### Crystals that contain cadmium and their calculated mean nearest-neighbour distance, density and band gap

The values in the table come from r2SCAN calculations in VASP and give the mean nearest-neighbour distance, density and band gap of 16 crystals that contain cadmium. The mean atomic mass in the table is not a result of the calculations but follows from the formula.

```
crystal                   mean atomic mass (u)  mean nearest-neighbour distance (Å)  density (g/cm³)  band gap (eV)
ZnCdSi2O6 (R3)                           33.00                                 1.84              5.6            3.7
CdCu7O8 (P3m1)                           42.83                                 1.94              6.1            0.0
CdTiO3 (R-3)                             41.65                                 1.96              5.8            3.5
MgZn6CdO8 (Cm)                           41.06                                 1.98              5.5            1.3
Al2CdS4 (I-4)                            42.09                                 2.30              3.1            3.4
ZnCdCu4Sn2S8 (C2)                        57.87                                 2.33              4.7            0.4
KCdF3 (cubic perovskite)                 41.70                                 2.38              4.1            3.8
ZnCd2Co6Si3 (Cmmm)                       60.67                                 2.41              8.5            0.0
CdCu2SnSe4 (I-42m)                       84.26                                 2.47              5.7            0.0
Cd5HgTe3S3 (P3m1)                       103.47                                 2.63              5.7            0.0
Ga2CdTe4 (I-4)                          108.89                                 2.67              5.5            1.6
Cd4CBr4 (I4/mmm)                         86.81                                 2.67              6.6            0.2
Cd5Te4Se (Imm2)                         115.14                                 2.77              5.6            1.0
Cd2Pt (antifluorite)                    139.97                                 2.77             10.7            0.0
CdSn2Pb3S6 (Cmmm)                        96.98                                 2.81              6.4            0.0
CdSb (rock salt)                        117.09                                 2.99              7.3            0.0
```

In most cases, a crystal with a larger band gap has a lower density. The tendency does not hold for CdTiO3 and ZnCdCu4Sn2S8. With 3.5 eV against 0.4 eV, CdTiO3 has the larger band gap, yet its density is higher: 5.8 g/cm³ against 4.7 g/cm³.